The table gives the elastic constant C11, minimum direct gap and longitudinal speed of sound calculated for 6 crystals with the cubic perovskite structure. The calculations were performed with SIESTA 5.4.2 at the revPBE level.

| crystal | C11 (GPa) | minimum direct gap (eV) | longitudinal speed of sound (km/s) |
|---|---|---|---|
| CaSiO3 | 310.3 | 4.037 | 9.8 |
| GeSiO3 | 285.7 | 2.582 | 8.3 |
| SnSiO3 | 272.4 | 2.305 | 7.6 |
| LaScO3 | 308.1 | 2.878 | 7.0 |
| BaZrO3 | 275.9 | 3.360 | 6.6 |
| SiPbO3 | 246.5 | 2.784 | 6.1 |

The elastic constant C11 ranges from 246.5 GPa for SiPbO3 to 310.3 GPa for CaSiO3. On the whole, crystals with a higher elastic constant C11 are found to have a higher longitudinal speed of sound. A deviation is observed for LaScO3 compared with GeSiO3. Its elastic constant C11 is higher (308.1 GPa against 285.7 GPa), but its longitudinal speed of sound (7.0 km/s) is lower than that of GeSiO3 (8.3 km/s). The elastic constant C11 of CaSiO3 and LaScO3 is almost the same (310.3 GPa and 308.1 GPa), but their longitudinal speed of sound differs clearly (9.8 km/s and 7.0 km/s).